The table lists the maximum gap near the Fermi level, distance to the site's neighbours, substitution energy and change in volume per atom of 12 point defects in crystals that contain germanium. All values were calculated with r2SCAN in the unnamed plane-wave code.

```
crystal,crystal structure,defect,max. gap near the Fermi level (eV),mean distance to neighbours (Å),substitution energy (eV),change in volume (%)
SiGeSnN4,P2_1/m,"Ce-doped, cell of 28 atoms",1.35,2.1718,-2.620,2.27
Mg2Ge,antifluorite,"Li-doped, cell of 48 atoms",0.46,2.7782,0.018,-0.17
Si3Ge,P2/m,"B-doped, cell of 32 atoms",0.59,2.0966,0.887,-2.74
GeO2,P3_121,"Mn-doped, cell of 27 atoms",1.33,1.7626,1.005,0.60
CdGeAs2,I-42d,"B-doped, cell of 32 atoms",0.27,2.1220,1.282,-3.19
MgGeAs2,I-42d,"Se-doped, cell of 32 atoms",0.55,2.6324,1.995,1.56
ZrGeO4,P4/nbm,"In-doped, cell of 24 atoms",4.04,2.0476,2.594,4.24
Ti2Pt2SiGe,P-4m2,"Cu-doped, cell of 24 atoms",0.97,2.5006,2.848,-1.10
Si3Ge3N8,Imm2,"In-doped, cell of 28 atoms",2.81,2.0364,2.864,3.68
Mg2GeO4,spinel,"In-doped, cell of 56 atoms",3.93,2.0352,3.278,2.21
ZrHfSiGeO8,I-4,"Ta-doped, cell of 48 atoms",3.64,2.1780,3.565,-0.61
MgZnSiGeO6,R3,"Sb-doped, cell of 40 atoms",2.88,2.2980,9.027,6.36
```

The largest change in volume per atom in the table belongs to Sb-doped MgZnSiGeO6, at 6.36 %. The smallest belongs to B-doped CdGeAs2, at -3.19 %. Crystals with a larger change in volume per atom mostly have a larger maximum gap near the Fermi level as well. An exception is Ce-doped SiGeSnN4. Its change in volume per atom of 2.27 % is larger than the -0.61 % of Ta-doped ZrHfSiGeO8. Its maximum gap near the Fermi level of 1.35 eV is smaller than the 3.64 eV of Ta-doped ZrHfSiGeO8. Compare Li-doped Mg2Ge with B-doped Si3Ge. The change in volume per atom is -0.17 % for Li-doped Mg2Ge and -2.74 % for B-doped Si3Ge. Li-doped Mg2Ge thus has the larger change in volume per atom. Its maximum gap near the Fermi level is nevertheless smaller, with 0.46 eV versus 0.59 eV. This is another exception. The mean change in volume per atom is 2.56 % for the 5 crystals that contain oxygen. It is 0.04 % for the others.

The defects are neutral. Their energies are for atoms exchanged with the pure elements.